### Lattice parameter a, transverse speed of sound, longitudinal speed of sound and shear modulus for a set of crystals of space group Fm-3m that contain oxygen

For 16 crystals of space group Fm-3m that contain oxygen, the lattice parameter a, transverse speed of sound, longitudinal speed of sound and shear modulus were calculated with SevenNet-l3i5 using SevenNet 0.13.0, and the results are collected in the table below.

```
crystal    a (Å)  transverse speed of sound (km/s)  longitudinal speed of sound (km/s)  shear modulus (GPa)
Y6Al2O      9.56                              2.07                                 4.3                 19.6
Ba2HfPbO6   8.55                              3.01                                 5.4                 72.8
Ba2ScZrO6   8.47                              3.41                                 6.3                 64.4
Ba2HfTiO6   8.23                              3.66                                 6.4                 95.2
Sr2TiPbO6   8.23                              3.19                                 6.0                 63.7
Ba2TaRuO6   8.21                              3.07                                 5.8                 73.9
CaSn2PbO6   8.19                              3.41                                 6.0                 81.5
Ba2TiNbO6   8.19                              3.61                                 6.5                 80.7
SrCaSn2O6   8.18                              3.94                                 6.8                 86.7
Sr2ZrTiO6   8.14                              4.13                                 7.4                 86.2
Ba2TiMnO6   8.01                              3.85                                 6.6                 90.6
KLiTa2O6    7.99                              4.04                                 7.1                107.1
SrEuTi2O6   7.88                              4.07                                 7.2                 97.0
La2AlFeO6   7.73                              3.71                                 5.8                 90.2
LaAl2BiO6   7.61                              3.77                                 6.7                107.0
LaScAl2O6   7.47                              4.63                                 8.2                114.0
```

On the whole, the lattice parameter a is smaller where the shear modulus is higher. Compared with Sr2ZrTiO6, Ba2HfTiO6 has the higher shear modulus (95.2 GPa against 86.2 GPa) and nevertheless the larger lattice parameter a (8.23 Å against 8.14 Å), contrary to the tendency. Among the 3 crystals that contain lanthanum, the lattice parameter a averages 7.60 Å, whereas the remaining crystals average 8.29 Å.